A table of mean nearest-neighbour distance, longitudinal speed of sound and density for crystals of two elements

The mean nearest-neighbour distance, longitudinal speed of sound and density of 14 crystals of two elements were calculated with SG4 in VASP, and the results are collected in the following table.

```
crystal              mean nearest-neighbour distance (Å)  longitudinal speed of sound (km/s)  density (g/cm³)
Be2C (antifluorite)                                1.865                              14.513            2.497
ReO3 (ReO3 type)                                   1.884                               7.718            7.273
TeO3 (R-3c)                                        1.933                               6.104            6.234
SnO2 (Pbca)                                        2.054                               6.301            6.536
SnO2 (I4_1/amd)                                    2.066                               5.995            6.051
SnO2 (rutile)                                      2.067                               6.691            6.835
Mg2C (antifluorite)                                2.346                               9.063            2.531
HgS (zinc blende)                                  2.549                               3.253            7.575
InAs (zinc blende)                                 2.634                               4.018            5.596
HgSe (zinc blende)                                 2.661                               2.948            8.001
WMo3 (Fm-3m)                                       2.718                               6.098           12.663
WMo (CsCl type)                                    2.724                               5.772           14.927
W3Mo (Fm-3m)                                       2.730                               5.493           17.167
InSb (zinc blende)                                 2.821                               3.501            5.683
```

Of all the crystals in the table, Be2C has the highest longitudinal speed of sound, 14.513 km/s, and HgSe the lowest, 2.948 km/s. There is a general tendency for the mean nearest-neighbour distance to be smaller in crystals whose longitudinal speed of sound is higher, even if not every pair follows it. Mg2C and TeO3 go against this tendency. Mg2C has the higher longitudinal speed of sound (9.063 km/s against 6.104 km/s), yet its mean nearest-neighbour distance is larger: 2.346 Å against 1.933 Å. Compare SnO2 (I4_1/amd) and WMo3. Their longitudinal speed of sound is almost equal (5.995 km/s and 6.098 km/s), while the mean nearest-neighbour distance is 2.066 Å for the first and 2.718 Å for the second.